Below are mean nearest-neighbour distance and surface energy for 9 films that contain molybdenum. All numbers come from our own PET-OMAD-S calculations in UPET.

\begin{tabular}{lrrrr}
\hline
crystal & crystal structure & film & mean nearest-neighbour distance (Å) & surface energy (J/m²) \\
\hline
W5Mo(100) & C2/m & 18.9 Å & 2.6828 & 4.3 \\
WMo(010) & Pmm2 & 6.7 Å & 2.6646 & 3.3 \\
RuMo(11-20) & WC type & 8.3 Å & 2.5795 & 2.9 \\
WMoSi2Ge2(100) & Cmmm & 7.0 Å & 2.5762 & 1.9 \\
W2MoSi6(001) & Immm & 9.7 Å & 2.5602 & 2.8 \\
WMoSi4(100) & C2/m & 11.7 Å & 2.5519 & 2.4 \\
IrMo(11-20) & WC type & 4.1 Å & 2.5337 & 3.0 \\
Mo5As4(110) & I4/m & 13.5 Å & 2.5075 & 1.1 \\
TaMo3N4(10-10) & P-3m1 & 4.9 Å & 2.0743 & 1.4 \\
\hline
\end{tabular}

The mean nearest-neighbour distance is largest for W5Mo(100) (2.6828 Å) and smallest for TaMo3N4(10-10) (2.0743 Å). We see a general tendency for a higher surface energy to go with a larger mean nearest-neighbour distance. Not every pair follows the pattern. For IrMo(11-20) and WMoSi2Ge2(100), the surface energies are 3.0 J/m² and 1.9 J/m², so IrMo(11-20) has the higher surface energy, yet the mean nearest-neighbour distances are 2.5337 Å and 2.5762 Å, and the mean nearest-neighbour distance of IrMo(11-20) is the smaller one.